The table lists the change in volume per atom, density of states near the Fermi level and distance to the site's neighbours of 7 point defects in crystals that contain silicon, calculated with PBEsol in VASP 6.6.1.

```json
[
  {"crystal": "WSiC2", "crystal structure": "P6_3mc", "defect": "Sb-doped, cell of 32 atoms", "change in volume (%)": 2.47, "DOS within 0.4 eV of the Fermi level (states/eV per atom)": 0.383, "mean distance to neighbours (Å)": 2.120},
  {"crystal": "NiSi", "crystal structure": "P2_13", "defect": "25% Ge", "change in volume (%)": 3.38, "DOS within 0.4 eV of the Fermi level (states/eV per atom)": 0.382, "mean distance to neighbours (Å)": 2.445},
  {"crystal": "Ti3VSi8", "crystal structure": "C222", "defect": "Ta-doped, cell of 24 atoms", "change in volume (%)": 0.49, "DOS within 0.4 eV of the Fermi level (states/eV per atom)": 0.309, "mean distance to neighbours (Å)": 2.679},
  {"crystal": "CoNi2PtSi4", "crystal structure": "P2_1/m", "defect": "6.25% Zn", "change in volume (%)": 0.26, "DOS within 0.4 eV of the Fermi level (states/eV per atom)": 0.297, "mean distance to neighbours (Å)": 2.561},
  {"crystal": "CoNiSi4", "crystal structure": "P4/mmm", "defect": "In-doped, −1% biaxial strain in the (001) plane, cell of 24 atoms", "change in volume (%)": 2.53, "DOS within 0.4 eV of the Fermi level (states/eV per atom)": 0.220, "mean distance to neighbours (Å)": 2.433},
  {"crystal": "SiGeSn", "crystal structure": "P-3m1", "defect": "12.5% P", "change in volume (%)": -0.20, "DOS within 0.4 eV of the Fermi level (states/eV per atom)": 0.155, "mean distance to neighbours (Å)": 2.465},
  {"crystal": "WSi2", "crystal structure": "I4/mmm", "defect": "Mo-doped, −1.2% biaxial strain in the (001) plane, cell of 27 atoms", "change in volume (%)": 0.00, "DOS within 0.4 eV of the Fermi level (states/eV per atom)": 0.133, "mean distance to neighbours (Å)": 2.594}
]
```

The density of states near the Fermi level ranges from 0.133 states/eV per atom for Mo-doped WSi2 to 0.383 states/eV per atom for Sb-doped WSiC2. There is a general trend in the table. When the change in volume per atom is larger, the density of states near the Fermi level is in most cases higher as well. The trend does not hold for In-doped CoNiSi4 and Ta-doped Ti3VSi8. Although In-doped CoNiSi4 has the larger change in volume per atom, 2.53 % compared with 0.49 %, its density of states near the Fermi level of 0.220 states/eV per atom is lower than that of Ta-doped Ti3VSi8, 0.309 states/eV per atom.